## Table of maximum zone-centre phonon frequency without LO shift, static permittivity and lattice parameter c for crystals of space group P2/c

Listed here are the maximum zone-centre phonon frequency without LO shift, static permittivity and lattice parameter c of 10 crystals of space group P2/c, each value calculated with PBEsol in VASP.

| crystal | max. phonon at Γ, no LO shift (cm⁻¹) | static relative permittivity | c (Å) |
|---|---|---|---|
| VInO4 | 805.2 | 32 | 4.9376 |
| NbGaO4 | 807.9 | 26 | 4.9501 |
| TaGaO4 | 822.6 | 22 | 4.9733 |
| NbInO4 | 790.9 | 20 | 5.1454 |
| TaAlO4 | 845.3 | 19 | 4.8882 |
| ZnWO4 | 879.1 | 18 | 4.9271 |
| LuNbO4 | 796.0 | 18 | 5.2287 |
| TaInO4 | 803.9 | 18 | 5.1693 |
| YTaO4 | 802.7 | 16 | 5.2867 |
| MgWO4 | 901.7 | 14 | 4.9328 |

The maximum zone-centre phonon frequency without LO shift of MgWO4, 901.7 cm⁻¹, is the highest in the table, and that of NbInO4, 790.9 cm⁻¹, is the lowest. The maximum zone-centre phonon frequency without LO shift and the lattice parameter c tend to move in opposite directions, with some exceptions. One deviation concerns TaGaO4 and VInO4: with 822.6 cm⁻¹ against 805.2 cm⁻¹, TaGaO4 has the higher maximum zone-centre phonon frequency without LO shift, yet its lattice parameter c, 4.9733 Å, is larger than the 4.9376 Å of VInO4. One element changes down its group in TaAlO4 845.3 cm⁻¹, TaGaO4 822.6 cm⁻¹, TaInO4 803.9 cm⁻¹, and each time the maximum zone-centre phonon frequency without LO shift goes down.